# Worked example: electron affinity and mean nearest-neighbour distance of single layers

Consider 17 single layers. For each of them, electron affinity and mean nearest-neighbour distance were calculated with r2SCAN, using VASP, and the results are collected in the table.

```
crystal      electron affinity (eV)  mean nearest-neighbour distance (Å)
ZrHfTeSe2S                     4.93                               2.6435
VCl3                           6.09                               2.3795
YCl3                           3.12                               2.6469
Ti2SeS3                        5.66                               2.4396
TiS2                           5.76                               2.4233
CsF                            0.31                               2.9034
CrAsS4                         5.49                               2.2131
AlB2N3                         1.29                               1.5145
SbAsTe2Se                      4.18                               2.8909
AlGa3TeSeS2                    3.90                               2.4160
Nb2WSe6                        5.41                               2.5681
In2PbTe4                       5.34                               3.0218
P                              4.24                               2.2442
ZrPbBr6                        4.22                               2.6905
CrClO                          4.97                               2.0961
BP                             4.15                               1.8478
HfSn3Se6S2                     5.84                               2.6477
```

No clear connection between electron affinity and mean nearest-neighbour distance can be read from these values. Similar electron affinity does not guarantee similar mean nearest-neighbour distance, as SbAsTe2Se (4.18 eV, 2.8909 Å) and P (4.24 eV, 2.2442 Å) show. At the top of the range stands VCl3, with an electron affinity of 6.09 eV. At the bottom stands CsF, with 0.31 eV.